# Table of lattice parameter a, minimum direct gap and density for crystals with the rock-salt structure

This table reports calculated lattice parameter a, minimum direct gap and density for 14 crystals with the rock-salt structure. The calculations were made with MS2 in VASP 6.6.1. The mean atomic mass follows directly from the formula and does not depend on the calculations.

| crystal | a (Å) | minimum direct gap (eV) | mean atomic mass (u) | density (g/cm³) |
|---|---|---|---|---|
| RbCl | 6.6277 | 5.56 | 60.5 | 2.759 |
| BaSe | 6.6237 | 2.50 | 108.2 | 4.944 |
| CdS | 5.4479 | 2.19 | 72.2 | 5.935 |
| RbF | 5.6592 | 6.20 | 52.2 | 3.828 |
| NaCl | 5.5548 | 6.00 | 29.2 | 2.265 |
| BaTe | 7.0312 | 2.24 | 132.5 | 5.062 |
| RbI | 7.4157 | 4.53 | 106.2 | 3.459 |
| PbTe | 6.4535 | 0.73 | 167.4 | 8.274 |
| RbBr | 6.9402 | 4.94 | 82.7 | 3.286 |
| GaN | 4.2055 | 2.99 | 41.9 | 7.477 |
| KF | 5.3441 | 6.55 | 29.0 | 2.528 |
| CaO | 4.8185 | 4.42 | 28.0 | 3.329 |
| YbTe | 6.2577 | 2.50 | 150.3 | 8.149 |
| SrSe | 6.2676 | 3.17 | 83.3 | 4.494 |

As a tendency, the mean atomic mass and the lattice parameter a rise together: the crystals whose mean atomic mass is higher are mostly those whose lattice parameter a is larger. YbTe does not fit this tendency: its mean atomic mass is higher than that of RbBr (150.3 u against 82.7 u), yet its lattice parameter a is smaller (6.2577 Å against 6.9402 Å). Each step down the group in RbF 5.6592 Å, RbCl 6.6277 Å, RbBr 6.9402 Å, RbI 7.4157 Å brings an increase in lattice parameter a.